Computed values of band gaps, crystals of four elements

Listed below are the band gaps of 20 crystals of four elements, as calculated with HSE06@PBE in GPAW. The atomic positions and cell shapes were relaxed with PBE first. The column with the mean atomic mass needs no calculation, since the formula alone determines it.

```
crystal      structure  band gap (eV)  mean atomic mass (u)
La2LuAl3O9        Cmmm          5.000                 45.18
Ba2ClOF           Cmme          4.561                 69.02
BaHf2SnO6         Amm2          4.535                 70.90
BaZr2SnO6         Amm2          4.514                 53.45
Li16Ta2N8O         R-3          4.506                 22.26
BaNbSbO6          P312          4.214                 49.78
Li8Ge2SO7           Pm          4.203                 19.16
HfSiGeN4        P2_1/m          3.425                 47.89
LuY2Bi3O9         P31m          3.349                 74.91
Ag2PdP2O7         C2/c          3.047                 41.34
Rb4PdPtC4         C2/m          2.206                 69.14
Al2GaAs2P           Cm          2.115                 50.75
Al2GaInP4          R3m          2.070                 45.30
Zn4TeSe2S          I-4          2.067                 72.39
Li10PNCl4           Pm          2.011                 16.01
RbKSn2O3          R-3m          1.941                 58.57
MgGeC2N4          C2/m          1.619                 22.12
KNaGeAs2          Ima2          1.309                 56.91
GaIn2BP4         P-4m2          1.136                 54.26
Cs3K9In2As6         Pm          0.785                 71.49
```

Looking at the band gap column, the values range from 0.785 eV for Cs3K9In2As6 up to 5.000 eV for La2LuAl3O9. In this table, the mean atomic mass and the band gap show no clear relation. The mean atomic mass is almost equal for Ba2ClOF (69.02 u) and Rb4PdPtC4 (69.14 u). Their band gap differs clearly, with 4.561 eV against 2.206 eV.